Table of mean nearest-neighbour distance and Poisson's ratio for crystals of space group Pmn2_1

Each row of the table is one of 16 crystals of space group Pmn2_1. The columns give mean nearest-neighbour distance and Poisson's ratio, calculated with MACE-MPA-0 and the program MACE 0.3.16. The calculations describe the crystals, but not whether they can be made. Some of these crystals have never existed outside of calculations.

| crystal | mean nearest-neighbour distance (Å) | Poisson's ratio |
|---|---|---|
| FeSeS | 2.27 | 0.2196 |
| TiSiO4 | 1.84 | 0.2470 |
| CdBi2O6 | 2.16 | 0.2777 |
| Nb2AsP | 2.55 | 0.2786 |
| NiRuSi2 | 2.36 | 0.2799 |
| RuTeSe | 2.54 | 0.2849 |
| Ga6CoIr | 2.39 | 0.2940 |
| Ti2PdPtSi2 | 2.50 | 0.2973 |
| CoIrSiGe | 2.37 | 0.3030 |
| InBAsP | 2.15 | 0.3096 |
| CoPtSiGe | 2.37 | 0.3124 |
| PtIrSi2 | 2.43 | 0.3169 |
| CoPdSi2 | 2.32 | 0.3199 |
| NiPdSiGe | 2.40 | 0.3270 |
| NiPtSiGe | 2.40 | 0.3337 |
| NbAlO4 | 1.88 | 0.3467 |

The highest Poisson's ratio in the table belongs to NbAlO4, at 0.3467. The lowest belongs to FeSeS, at 0.2196. Does the Poisson's ratio follow the mean nearest-neighbour distance? For these crystals, no clear pattern emerges. Of the crystals in the table, 4 contain germanium. Their average Poisson's ratio is 0.3190. For the remaining crystals the average is 0.2893.